**Results for crystals of space group Pm that contain oxygen: band gaps**

We calculate the band gaps of 12 crystals of space group Pm that contain oxygen with PBE in SIESTA, and the table below gives the results. We relax the crystal structures with PBEsol before these calculations. The formula alone gives the mean atomic mass, so this column is not a calculated result.

| crystal | band gap (eV) | mean atomic mass (u) |
|---|---|---|
| LaLuY2O6 | 4.0 | 58.77 |
| Sc3AlO6 | 2.6 | 25.78 |
| TaNb2VO10 | 1.6 | 41.26 |
| ZnBe2CdO4 | 1.5 | 32.48 |
| ZrWO5 | 0.7 | 50.72 |
| Mg3Cd5O8 | 0.6 | 47.68 |
| SiGePb2O8 | 0.2 | 53.59 |
| MgCdCu2O4 | 0.0 | 40.98 |
| Mg3Co5O8 | 0.0 | 30.97 |
| Mg3Cu5O8 | 0.0 | 32.41 |
| V3AlO6 | 0.0 | 27.58 |
| Ba2VBiO6 | 0.0 | 63.06 |

In this table, band gap and mean atomic mass show no clear relation. The mean band gap comes to 0.1 eV for the 4 crystals that contain magnesium and to 1.3 eV for the others. PBE tends to underestimate band gaps compared with measurement.